For 7 films with (11-20) faces, the density of states near the Fermi level and work function were calculated with optB88-vdW using SIESTA 5.4.2. The results are tabulated below. All structures were taken from prior relaxations with PBE.

```
crystal           crystal structure    film  DOS within 0.2 eV of the Fermi level (states/eV per atom)  work function (eV)
Bi(11-20)                      R-3m  13.7 Å                                                        0.3               4.076
Sb(11-20)                      R-3m   4.4 Å                                                        0.3               4.373
BaCaGa4P4(11-20)              P-3m1   5.9 Å                                                        0.4               3.842
YGa2(11-20)                  P6/mmm   8.5 Å                                                        0.7               4.222
GaIr2Pb(11-20)                P-6m2   7.9 Å                                                        0.8               4.783
Hf(11-20)                       hcp   4.8 Å                                                        1.2               2.914
Ni3Ir(11-20)                   R-3m   6.5 Å                                                        1.9               4.513
```

No clear relation between the density of states near the Fermi level and the work function appeared in this table.